### Ruthenium vacancies: outward shift of the neighbours and maximum shift of a host atom

The table holds the outward shift of the neighbours and maximum shift of a host atom of 8 ruthenium vacancies. All values are my own calculations with SevenNet-l3i5, run in SevenNet.

```json
[
  {"crystal": "ScRu2", "crystal structure": "P6_3/mmc", "defect": "Ru vacancy (site 2 of 2), cell of 35 atoms", "mean outward shift of neighbours (Å)": -0.013, "max. shift of a host atom (Å)": 0.04},
  {"crystal": "Ru4Si3Ge", "crystal structure": "R3", "defect": "Ru vacancy (next to 1 Ge, 6 Ru and 6 Si), cell of 31 atoms", "mean outward shift of neighbours (Å)": -0.036, "max. shift of a host atom (Å)": 0.16},
  {"crystal": "Ta4Ru3W", "crystal structure": "I4/mmm", "defect": "Ru vacancy (14-fold site), cell of 31 atoms", "mean outward shift of neighbours (Å)": -0.021, "max. shift of a host atom (Å)": 0.11},
  {"crystal": "Al2NiRu", "crystal structure": "Heusler", "defect": "Ru vacancy, cell of 31 atoms", "mean outward shift of neighbours (Å)": -0.012, "max. shift of a host atom (Å)": 0.01},
  {"crystal": "TaNbRu6", "crystal structure": "C2/m", "defect": "Ru vacancy (next to 1 Nb, 8 Ru and 3 Ta), cell of 31 atoms", "mean outward shift of neighbours (Å)": -0.066, "max. shift of a host atom (Å)": 0.26},
  {"crystal": "RuMo", "crystal structure": "WC type", "defect": "Ru vacancy, cell of 35 atoms", "mean outward shift of neighbours (Å)": -0.046, "max. shift of a host atom (Å)": 0.13},
  {"crystal": "Ru", "crystal structure": "fcc", "defect": "Ru vacancy, cell of 26 atoms", "mean outward shift of neighbours (Å)": -0.018, "max. shift of a host atom (Å)": 0.02},
  {"crystal": "Al5NiPt2Ru2", "crystal structure": "P4mm", "defect": "Ru vacancy (next to 8 Al, 1 Pt and 5 Ru), cell of 39 atoms", "mean outward shift of neighbours (Å)": -0.026, "max. shift of a host atom (Å)": 0.23}
]
```

I see the maximum shift of a host atom and the outward shift of the neighbours moving in opposite directions in most cases: a crystal with a larger maximum shift of a host atom usually has a smaller outward shift of the neighbours. The Ru vacancy in Al5NiPt2Ru2 does not fit this: its maximum shift of a host atom is larger than that of the Ru vacancy in RuMo (0.23 Å against 0.13 Å), yet its outward shift of the neighbours is larger (-0.026 Å against -0.046 Å). The outward shift of the neighbours ranges from -0.066 Å for the Ru vacancy in TaNbRu6 to -0.012 Å for the Ru vacancy in Al2NiRu.